Using VASP 6.6.1 with mBJ, minimum direct gaps were computed for 12 crystals that contain vanadium, and these values make up the table below. Before these calculations, all structures were relaxed with a different method, PBEsol. Keep in mind that the mean atomic mass follows from the formula alone.

| crystal | structure | minimum direct gap (eV) | mean atomic mass (u) |
|---|---|---|---|
| LiVF3 | R-3 | 4.876 | 22.98 |
| YV2BiO8 | I-4m2 | 3.503 | 43.98 |
| KV2HO6 | R3 | 3.118 | 23.80 |
| VInO4 | I4_1/a | 2.854 | 38.29 |
| TaVO5 | P4/nmm | 2.832 | 44.56 |
| V2Zn2O7 | C2/m | 2.805 | 31.33 |
| TaVO5 | Cm | 2.580 | 44.56 |
| VInCd2O6 | C2/m | 2.299 | 48.66 |
| V2O5 | C2/c | 2.000 | 25.98 |
| Ta3VO10 | Pm | 1.877 | 53.84 |
| Ta3VS10 | P-4 | 0.774 | 65.31 |
| VBiSe4 | Cmcm | 0.694 | 95.97 |

Reading down the column, LiVF3 has the largest minimum direct gap, 4.876 eV, and VBiSe4 the smallest, 0.694 eV. Next, set minimum direct gap against mean atomic mass. On the whole, the crystals with a larger minimum direct gap are those with a lower mean atomic mass. Against the tendency, TaVO5 (P4/nmm) combines a larger minimum direct gap than V2O5 (2.832 eV against 2.000 eV) with a mean atomic mass that is higher (44.56 u against 25.98 u).